For 14 point defects in crystals that contain titanium, substitution energy and distance to the site's neighbours were calculated with PBE, using Quantum ESPRESSO.

```
crystal     crystal structure                                                                defect  substitution energy (eV)  mean distance to neighbours (Å)
KNaTiF6                 F-43m                                            Ba-doped, cell of 36 atoms                      −1.4                           2.8853
CaTi2PbO6                P4mm                                            Al-doped, cell of 40 atoms                      −1.2                           2.3594
Hf3TiC2N2                P4mm                                             F-doped, cell of 32 atoms                      −1.0                           2.4650
Sr3Ti2SnO9             P4/mmm                                             F-doped, cell of 30 atoms                      −0.3                           2.2043
Ba2TiNbO6              P4/mmm                                            Sr-doped, cell of 30 atoms                      −0.1                           2.8541
HfTiSi4                  P2/c                                            Ta-doped, cell of 24 atoms                       0.1                           2.7389
TiSnS4                   Imma                                            Bi-doped, cell of 36 atoms                       0.5                           2.7801
TiTa3C4                 Pm-3m                                            Nb-doped, cell of 32 atoms                       0.9                           2.2580
Hf3TiN4                 Pm-3m                                             C-doped, cell of 32 atoms                       1.1                           2.2135
ZrTi2Pb3O9               P4mm                                            Bi-doped, cell of 30 atoms                       1.4                           2.3221
Ti3AlC2              P6_3/mmc                                            Si-doped, cell of 48 atoms                       3.5                           2.3267
Ba2ZrTiO6                P4mm                                            Cl-doped, cell of 40 atoms                       4.4                           2.4882
BaTiO3                    R3m  Cs-doped, −1.6% biaxial strain in the (0001) plane, cell of 35 atoms                       5.5                           2.9277
SrTiO3       cubic perovskite                                            Bi-doped, cell of 40 atoms                       8.8                           2.1277
```

Of all crystals here, Cs-doped BaTiO3 has the largest distance to the site's neighbours and Bi-doped SrTiO3 the smallest. Between the substitution energy and the distance to the site's neighbours of these crystals no clear connection appears. Among the 3 crystals that contain barium, the mean distance to the site's neighbours is 2.7567 Å. Among the others it is 2.4255 Å.

Defect energies are for neutral defects, with atoms exchanged with the pure elements.